Below, the band gaps of 9 crystals that contain cadmium are shown. These values were obtained from vdW-DF-cx calculations in SIESTA 5.4.2. For the structures, an earlier relaxation with r2SCAN was used. The mean atomic mass was not calculated here. It is given by the chemical formula alone.

| crystal | structure | mean atomic mass (u) | band gap (eV) |
|---|---|---|---|
| ZnCdSi4O10 | Amm2 | 28 | 2.72 |
| Cd2GeSnAs4 | I-4 | 89 | 0.00 |
| ZnCdGe4O10 | Amm2 | 39 | 1.32 |
| ZnCdSn4O10 | Amm2 | 51 | 0.69 |
| Mg2ZnCd3O6 | P2/m | 46 | 0.24 |
| CdCu2SnTe4 | I-42m | 109 | 0.00 |
| CdSnO3 | R32 | 56 | 0.44 |
| La2TlCdAg4 | P4/mmm | 128 | 0.00 |
| Zn3Cd2SeS4 | I-4m2 | 63 | 1.38 |

Consider ZnCdSi4O10 2.72 eV, ZnCdGe4O10 1.32 eV, ZnCdSn4O10 0.69 eV. One element is replaced by the next one down its group. The band gap falls every time. On the whole, the mean atomic mass is lower in crystals whose band gap is larger. The trend is not without exceptions.

Zn3Cd2SeS4 is an exception. Its band gap is larger than that of Mg2ZnCd3O6 (1.38 eV against 0.24 eV). Yet its mean atomic mass, 63 u, is higher than that of Mg2ZnCd3O6, 46 u. The crystals that contain zinc number 5. A mean band gap of 1.27 eV is found for them, against 0.11 eV for the rest.